## Computed bulk modulus, minimum optical phonon frequency and transverse speed of sound for crystals that contain silicon

For 7 crystals that contain silicon, the bulk modulus, minimum optical phonon frequency and transverse speed of sound were calculated with SevenNet-l3i5 using SevenNet, and the results are collected below.

| crystal | structure | bulk modulus (GPa) | min. optical phonon at Γ (cm⁻¹) | transverse speed of sound (km/s) |
|---|---|---|---|---|
| SnSiO4 | P2 | 23 | 39.42 | 2.180 |
| CoNiPt2Si4 | Pm | 173 | 69.05 | 2.275 |
| Ti2Ni2SiGe | Pmn2_1 | 162 | 111.18 | 3.085 |
| VSiC2 | P6_3mc | 234 | 92.30 | 4.076 |
| BaSiO3 | cubic perovskite | 195 | -259.22 | 4.054 |
| La2MnSiO6 | P-1 | 158 | 80.12 | 2.653 |
| SiGe2SnO8 | Immm | 196 | -156.97 | 4.380 |

- The transverse speed of sound is usually higher where the bulk modulus is higher.
- CoNiPt2Si4 runs against this trend: its bulk modulus is higher than that of Ti2Ni2SiGe (173 GPa against 162 GPa), yet its transverse speed of sound is lower (2.275 km/s against 3.085 km/s).
- VSiC2 has the highest bulk modulus (234 GPa) and SnSiO4 the lowest bulk modulus (23 GPa).

Negative entries in the phonon table denote imaginary frequencies. Such modes indicate that the structure is not stable in this form.